### Crystals that contain palladium: degree of spin polarisation near the Fermi level and mean nearest-neighbour distance

Using VASP with r2SCAN, we computed the degree of spin polarisation near the Fermi level and mean nearest-neighbour distance of 11 crystals that contain palladium. The table summarizes the results. Unlike the other columns, the mean atomic mass follows directly from the formula.

| crystal | structure | degree of spin polarisation (%) | mean atomic mass (u) | mean nearest-neighbour distance (Å) |
|---|---|---|---|---|
| Co2Ni2Pd | R-3m | 74.4 | 68.3 | 2.48 |
| CoPd | WC type | 73.5 | 82.7 | 2.62 |
| CoNi6Pd | P4/mmm | 72.5 | 64.7 | 2.46 |
| Ni3Pd | Fm-3m | 72.2 | 70.6 | 2.49 |
| FeNi4Pd2Pt | P4mm | 68.0 | 87.3 | 2.52 |
| CoPd | P4/mmm | 66.8 | 82.7 | 2.65 |
| MnCoNi3Pd3 | P-4m2 | 61.5 | 76.2 | 2.56 |
| NiPd3 | C2/c | 59.4 | 94.5 | 2.64 |
| MnCoPdPt | Pmm2 | 55.9 | 103.8 | 2.67 |
| FePd3 | P4/mmm | 51.2 | 93.8 | 2.66 |
| MnFeNi3Pd3 | P-4m2 | 46.3 | 75.8 | 2.57 |

- As the mean nearest-neighbour distance rises, the degree of spin polarisation near the Fermi level mostly drops, though not in every case.
- Despite a mean nearest-neighbour distance of 2.62 Å, larger than the 2.52 Å of FeNi4Pd2Pt, CoPd (WC type) has a degree of spin polarisation near the Fermi level of 73.5 %, which is higher than the 68.0 % of FeNi4Pd2Pt.
- A further case is CoPd (P4/mmm) against MnFeNi3Pd3. With 2.65 Å, CoPd (P4/mmm) has the larger mean nearest-neighbour distance (against 2.57 Å), but its degree of spin polarisation near the Fermi level is higher, at 66.8 % compared with 46.3 %.
- Taken as a group, the 3 crystals that contain manganese have a mean degree of spin polarisation near the Fermi level of 54.6 %, while the others have one of 67.2 %.